We calculated the elastic constant C44 and elastic constant C33 of 10 crystals of space group R32 with PET-OMat-S, using UPET. The table shows the results.

| crystal | C44 (GPa) | C33 (GPa) |
|---|---|---|
| Ag5Sn | 21.77 | 120.23 |
| Co3Au3O8 | 37.90 | 155.79 |
| Cr3Mo3Pb2 | 51.38 | 182.65 |
| V2Ga3As3 | 42.45 | 185.64 |
| VFeO3 | 68.77 | 252.93 |
| Cr3Mo3Sn2 | 83.09 | 254.59 |
| LaTi2PbO6 | 42.96 | 258.31 |
| Ti3W5 | 73.76 | 288.24 |
| Cr3Mo3Ge2 | 110.73 | 378.75 |
| W3P2C | 177.75 | 504.65 |

The elastic constant C33 and the elastic constant C44 tend to rise together: a higher elastic constant C33 usually goes with a higher elastic constant C44. The tendency does not hold for LaTi2PbO6 and VFeO3. Although the elastic constant C33 of LaTi2PbO6 is higher (258.31 GPa against 252.93 GPa), its elastic constant C44 is lower (42.96 GPa against 68.77 GPa). For Cr3Mo3Ge2 378.75 GPa, Cr3Mo3Sn2 254.59 GPa, Cr3Mo3Pb2 182.65 GPa, one element goes down its group from crystal to crystal, and each step lowers the elastic constant C33. The elastic constant C33 ranges from 120.23 GPa for Ag5Sn to 504.65 GPa for W3P2C.